**Effective electron mass and band gap of crystals that contain zinc**

Here we give the effective electron mass and band gap of 11 crystals that contain zinc. The values come from PBE+D3(BJ) calculations in VASP. The crystal structures were relaxed beforehand with PBE. Unlike the other columns, the mean atomic mass follows directly from the formula.

```
crystal,electron mass (mₑ),mean atomic mass (u),band gap (eV)
ZnSiN2 (P2_1/c),0.320,30.4,3.00
Zn3Cd5Te8 (Cm),0.061,111.2,0.69
MgZn4S5 (R3m),0.184,44.6,2.15
Zn2GeSnO6 (R3),0.195,41.8,1.63
MgZnIn4O8 (F-43m),0.203,48.4,1.51
Zn3TeSeS (Cm),0.104,72.5,0.97
Zn4SiGeSn2O12 (R3),0.206,39.6,1.46
Mg4ZnO5 (I4/m),0.317,24.3,3.11
Zn4SiGe3N8 (P1),0.212,38.7,1.83
ZnSnO3 (C2/m),0.160,46.4,0.64
Zn4Si3GeN8 (P1),0.289,33.2,2.61
```

Of all crystals here, ZnSiN2 has the largest effective electron mass. Its value is 0.320 mₑ. The smallest effective electron mass belongs to Zn3Cd5Te8, with 0.061 mₑ. In most cases, a crystal with a larger effective electron mass has a lower mean atomic mass. This is a tendency, not a law. Compare MgZnIn4O8 and MgZn4S5: effective electron mass 0.203 mₑ and 0.184 mₑ, mean atomic mass 48.4 u and 44.6 u. Here the crystal with the larger effective electron mass has the higher mean atomic mass, against the trend. The mean effective electron mass is 0.274 mₑ for the 3 crystals that contain nitrogen, and 0.179 mₑ for the rest.

Measured band gaps are usually larger than those from PBE+D3(BJ).